# Calculated gap between filled and empty levels and maximum atomic spin moment of point defects in crystals that contain phosphorus

The table below lists the gap between filled and empty levels and maximum atomic spin moment of 15 point defects in crystals that contain phosphorus, as they were calculated with HSE03 in VASP. All structures used here had first been relaxed with PBE.

\begin{tabular}{lrrrr}
\hline
crystal & crystal structure & defect & gap between filled and empty levels (eV) & max. spin moment of an atom (μB) \\
\hline
LiCuPO4 & P-1 & N-doped, cell of 28 atoms & 1.81 & 0.78 \\
BPO4 & I-4 & B vacancy, cell of 29 atoms & 1.25 & 0.55 \\
Al4PN3 & Pm & Al vacancy (site 4 of 4), +1.5\% biaxial strain in the (001) plane, cell of 31 atoms & 0.48 & 0.47 \\
GaP & wurtzite & Ga vacancy, cell of 35 atoms & 0.10 & 0.27 \\
Ge2AsP & – & 16.7\% Si, sheet & 0.94 & 0.23 \\
LiPSe2 & Cc & As-doped, +2.4\% biaxial strain in the (100) plane, cell of 32 atoms & 0.42 & 0.23 \\
NaSnP & Cmc2\_1 & Ge-doped, +1\% biaxial strain in the (10-10) plane, cell of 24 atoms & 0.00 & 0.19 \\
AlInP2 & P3m1 & Si-doped, cell of 36 atoms & 0.25 & 0.13 \\
AlGa2P3 & P3m1 & P vacancy (site 4 of 6), cell of 35 atoms & 0.00 & 0.13 \\
MgCdPI & P3m1 & P-on-I antisite, −1\% biaxial strain in the (0001) plane, cell of 36 atoms & 0.00 & 0.12 \\
BP & I-4m2 & P vacancy, +1.6\% biaxial strain in the (001) plane, cell of 31 atoms & 0.00 & 0.10 \\
In5As3P2 & R3m & As vacancy (site 2 of 3), cell of 29 atoms & 0.00 & 0.09 \\
Al6Sb2As3P & Cm & As vacancy (site 2 of 3), cell of 35 atoms & 0.16 & 0.07 \\
Al4AsP3 & P-4m2 & As vacancy, +1.5\% biaxial strain in the (001) plane, cell of 31 atoms & 0.00 & 0.05 \\
Al8AsP7 & Pmm2 & P-on-Al antisite (site 1 of 6), cell of 32 atoms & 0.00 & 0.00 \\
\hline
\end{tabular}

In most cases, a crystal with a larger maximum atomic spin moment than another also had a larger gap between filled and empty levels. One exception was Ge-doped NaSnP: its maximum atomic spin moment was larger than that of the As vacancy in Al6Sb2As3P (0.19 μB against 0.07 μB), yet its gap between filled and empty levels, 0.00 eV, was smaller than the 0.16 eV of the As vacancy in Al6Sb2As3P.